# Ionisation energy, electron affinity and minimum direct gap across films with (110) faces

We calculate the ionisation energy, electron affinity and minimum direct gap of 6 films with (110) faces with rSCAN, using GPAW, and collect the results below. The crystal structures come from an earlier relaxation with PBE.

| crystal | crystal structure | film | ionisation energy (eV) | electron affinity (eV) | minimum direct gap (eV) |
|---|---|---|---|---|---|
| BP(110) | zinc blende | 16.1 Å | 5.751 | 5.13 | 1.7 |
| AlSb(110) | zinc blende | 17.6 Å | 5.119 | 4.18 | 1.6 |
| GaAs(110) | zinc blende | 4.1 Å | 5.570 | 3.78 | 2.0 |
| Li2Zn3InN3(110) | – | 10 Å, In at the surface | 4.383 | 3.31 | 1.1 |
| SiC(110) | zinc blende | 13.9 Å, H-capped | 5.317 | 3.25 | 2.1 |
| LiZnN(110) | – | 10 Å, Li at the surface | 3.944 | 3.16 | 0.8 |

BP(110) tops the table in electron affinity with 5.13 eV. LiZnN(110) sits at the bottom with 3.16 eV. A larger electron affinity usually goes with a higher ionisation energy in this set. AlSb(110) and GaAs(110) go the other way. AlSb(110) has the larger electron affinity, 4.18 eV against 3.78 eV, and still its ionisation energy is lower, 5.119 eV against 5.570 eV.